Crystals that contain tantalum compared by density and mean nearest-neighbour distance

Here are 14 crystals that contain tantalum, each with its density and mean nearest-neighbour distance. None of these numbers is measured. They come from PBEsol calculations that I ran in the unnamed plane-wave code.

| crystal | structure | density (g/cm³) | mean nearest-neighbour distance (Å) |
|---|---|---|---|
| Ta2Nb | CdI2 type | 14.28 | 2.822 |
| LiTaO3 | cubic perovskite | 6.46 | 2.127 |
| TaAlO4 | C2/c | 8.01 | 1.846 |
| TaNbC | P3m1 | 11.54 | 2.178 |
| TiTaSi3Ge | C222 | 7.40 | 2.555 |
| Ta8Nb2Si5 | C2/m | 11.43 | 2.545 |
| Ta3NiSi4 | Pm | 10.30 | 2.400 |
| Hf3Ta5N8 | Pmm2 | 14.97 | 2.193 |
| Ti3TaMn4 | Pmmm | 8.68 | 2.547 |
| TaNbPb2S4 | P-3m1 | 7.98 | 2.565 |
| Ti6Ta5NbAl12 | I4/mmm | 6.92 | 2.803 |
| TaNb5Co4Cu2 | I4/mmm | 10.02 | 2.648 |
| TaNb3N4 | R-3m | 10.19 | 2.182 |
| TaNbO4 | Pmn2_1 | 8.00 | 1.988 |

Ta2Nb has the largest mean nearest-neighbour distance here (2.822 Å), while TaAlO4 sits at the other end with 1.846 Å. There is no obvious pattern connecting the mean nearest-neighbour distance with the density in this set.